**Point defects in crystals that contain sulfur compared by outward shift of the neighbours, gap between filled and empty levels and defect formation energy**

For 11 point defects in crystals that contain sulfur, the outward shift of the neighbours, gap between filled and empty levels and defect formation energy were calculated with r2SCAN+D3(BJ) in the unnamed plane-wave code. The results are listed in the table below.

| crystal | crystal structure | defect | mean outward shift of neighbours (Å) | gap between filled and empty levels (eV) | defect formation energy (eV) |
|---|---|---|---|---|---|
| LuHS | P4/nmm | S vacancy, cell of 23 atoms | -0.01 | 0.0 | 4.470 |
| TiS3 | P2_1/m | Ti vacancy, cell of 31 atoms | 0.06 | 0.0 | 7.592 |
| W2Mo3Se7S3 | Cm | W vacancy (next to 2 S and 4 Se), cell of 29 atoms | 0.04 | 0.1 | 5.476 |
| WMo3S8 | Imm2 | S vacancy (site 2 of 4), cell of 23 atoms | -0.03 | 0.2 | 3.400 |
| W2Mo2TeS7 | P3m1 | Mo vacancy (site 1 of 2), cell of 35 atoms | 0.02 | 0.4 | 6.484 |
| Mo2SeS3 | Pm | S vacancy (site 1 of 3), cell of 35 atoms | -0.01 | 0.6 | 3.400 |
| GaIn3Se3S | P3m1 | S-on-Se antisite (site 3 of 3), cell of 32 atoms | -0.03 | 0.9 | -0.234 |
| W3MoS8 | P-6m2 | Mo-on-W antisite (site 2 of 2), cell of 48 atoms | 0.00 | 0.9 | -0.222 |
| WMoS4 | Pm | W-on-Mo antisite, cell of 36 atoms | 0.00 | 1.1 | 0.211 |
| ZrHf3S8 | C2/m | Hf vacancy (site 2 of 2), cell of 23 atoms | 0.05 | 1.4 | 7.637 |
| Cu2SO4 | Fddd | O vacancy, cell of 27 atoms | -0.28 | 1.4 | 2.861 |

There is a general tendency for the defect formation energy to be higher where the outward shift of the neighbours is larger. The tendency does not hold for the Mo-on-W antisite in W3MoS8 and the S vacancy in WMo3S8. The outward shift of the neighbours of the Mo-on-W antisite in W3MoS8, 0.00 Å, is larger than that of the S vacancy in WMo3S8, -0.03 Å, but its defect formation energy, -0.222 eV, is lower than the 3.400 eV of the S vacancy in WMo3S8. No crystal in the table exceeds the defect formation energy of the Hf vacancy in ZrHf3S8, which is 7.637 eV, and none falls below that of the S-on-Se antisite in GaIn3Se3S, which is -0.234 eV. Energies of the defects refer to the neutral state and to exchange of atoms with the pure elements.